**Computed maximum shift of a host atom, outward shift of the neighbours and defect formation energy of selected point defects in crystals that contain selenium**

The table lists the maximum shift of a host atom, outward shift of the neighbours and defect formation energy of 7 point defects in crystals that contain selenium, calculated with SevenNet-l3i5+D3(BJ) in SevenNet 0.13.0.

```json
[
  {"crystal": "BiSb3Se6", "crystal structure": "R3m", "defect": "Bi-on-Se antisite (site 6 of 6), cell of 30 atoms", "max. shift of a host atom (Å)": 0.124, "mean outward shift of neighbours (Å)": 0.077, "defect formation energy (eV)": 1.569},
  {"crystal": "MoSe2", "crystal structure": "P6_3/mmc", "defect": "Se vacancy, cell of 23 atoms", "max. shift of a host atom (Å)": 0.082, "mean outward shift of neighbours (Å)": 0.070, "defect formation energy (eV)": 1.660},
  {"crystal": "InAgSe2", "crystal structure": "P-4m2", "defect": "Ag-on-In antisite, cell of 32 atoms", "max. shift of a host atom (Å)": 0.074, "mean outward shift of neighbours (Å)": -0.018, "defect formation energy (eV)": 2.219},
  {"crystal": "GaInSeS", "crystal structure": "–", "defect": "Se vacancy, sheet, cell of 35 atoms", "max. shift of a host atom (Å)": 0.387, "mean outward shift of neighbours (Å)": 0.382, "defect formation energy (eV)": 2.343},
  {"crystal": "WSe2", "crystal structure": "P6_3/mmc", "defect": "Se vacancy, +0.8% biaxial strain in the (0001) plane, cell of 23 atoms", "max. shift of a host atom (Å)": 0.064, "mean outward shift of neighbours (Å)": 0.023, "defect formation energy (eV)": 2.824},
  {"crystal": "Zn6Te3Se2S", "crystal structure": "Pm", "defect": "Se vacancy (site 1 of 2), cell of 23 atoms", "max. shift of a host atom (Å)": 0.967, "mean outward shift of neighbours (Å)": -0.122, "defect formation energy (eV)": 3.498},
  {"crystal": "Zr2Hf2Se7S", "crystal structure": "Pm", "defect": "S-on-Hf antisite (next to 6 Se), cell of 24 atoms", "max. shift of a host atom (Å)": 0.114, "mean outward shift of neighbours (Å)": -0.099, "defect formation energy (eV)": 5.230}
]
```

With 5.230 eV, the S-on-Hf antisite in Zr2Hf2Se7S has the highest defect formation energy in the table, while the Bi-on-Se antisite in BiSb3Se6 has the lowest, 1.569 eV. Crystals with a larger outward shift of the neighbours mostly have a lower defect formation energy. The trend is broken by the Se vacancy in GaInSeS and the Se vacancy in MoSe2. With 0.382 Å, the Se vacancy in GaInSeS has a larger outward shift of the neighbours than the Se vacancy in MoSe2 with 0.070 Å, but the defect formation energy of the Se vacancy in GaInSeS (2.343 eV) is higher than that of the Se vacancy in MoSe2 (1.660 eV). The 3 crystals that contain sulfur have a mean defect formation energy of 3.690 eV. For the others, the mean is 2.068 eV. Here the defects carry no charge, and the energies are calculated for atoms exchanged with the pure elements.